# Surface energy and work function in a set of films that contain gold

Below are the surface energy and work function of 10 films that contain gold. They were calculated with PBE. The program was VASP.

```
crystal            crystal structure    film  surface energy (J/m²)  work function (eV)
Au3Pd(100)                      C2/m   9.4 Å                    0.9               5.200
CoAuSi4(11-20)                  R-3m   7.8 Å                    1.0               4.872
NiAuSb2(11-20)                 P-3m1   6.3 Å                    0.7               4.652
CoAuGe2(100)                  Pmn2_1   7.3 Å                    0.5               4.501
ScAu3(0001)                 P6_3/mmc   9.6 Å                    1.0               4.365
Al2Tl2CoAu(11-20)               R-3m   8.4 Å                    0.8               4.263
In4AuPt(11-20)                  R-3m   7.0 Å                    0.6               4.217
AuPdSn8(100)                    C222  13.2 Å                    0.6               4.164
AuPtSn8(010)                    C222   5.9 Å                    0.3               4.040
Tl2Au(101)                    I4/mcm   4.5 Å                    0.3               3.564
```

No crystal in the table has a work function above that of Au3Pd(100), which is 5.200 eV. None has a work function below that of Tl2Au(101), which is 3.564 eV. Where the work function is larger, the surface energy is usually higher too. Compare NiAuSb2(11-20) with ScAu3(0001). The work function is larger for NiAuSb2(11-20) (4.652 eV against 4.365 eV). The surface energy is lower for NiAuSb2(11-20) (0.7 J/m² against 1.0 J/m²). This runs against the tendency.